## The lattice parameter a and density of crystals of space group P6_3mc that contain carbon

The lattice parameter a and density of 8 crystals of space group P6_3mc that contain carbon were computed with TPSS. VASP was used for all runs, and the table shows the results.

```
crystal  a (Å)  density (g/cm³)
SiC      3.084             3.20
TiSi2C3  3.151             3.43
TiSiC2   3.186             3.52
Si3GeC2  3.218             3.84
NbSiC2   3.199             4.84
HfSi2C3  3.219             6.15
HfSiC2   3.362             7.26
GePb3C2  3.958             8.41
```

Crystals with a larger lattice parameter a mostly have a higher density as well. An exception to the trend: Si3GeC2 has a larger lattice parameter a than NbSiC2 (3.218 Å against 3.199 Å), but a lower density (3.84 g/cm³ against 4.84 g/cm³). At the top of the range in density is GePb3C2, with 8.41 g/cm³. At the bottom is SiC, with 3.20 g/cm³.